For 10 crystals of space group Imm2 that contain carbon, we calculated the density and mean nearest-neighbour distance using PET-MAD-S 1.6 as implemented in UPET 0.3.1, and the results are collected here. The mean atomic mass comes from the formula alone and needs no calculation.

```
crystal      density (g/cm³)  mean nearest-neighbour distance (Å)  mean atomic mass (u)
SnC3                   6.188                                1.675                    39
Si5GeC4                3.644                                1.944                    26
Mo2Si3C5               4.922                                1.914                    34
Ge2SnC3                6.270                                2.007                    50
Ta2CN                 14.459                                2.235                    97
HfTaMoC3              12.178                                2.215                    82
Ta3VWC5               13.161                                2.168                    84
Zr4HfCN4               8.284                                2.275                    61
ZrHf3NbC3N2           10.803                                2.260                    78
Nb2Si3C5               4.628                                1.936                    33
```

The density is highest for Ta2CN (14.459 g/cm³) and lowest for Si5GeC4 (3.644 g/cm³). In this table the density and the mean atomic mass put the crystals in identical order. On average, the density is 13.266 g/cm³ for the 3 crystals that contain tantalum and 6.391 g/cm³ for the others.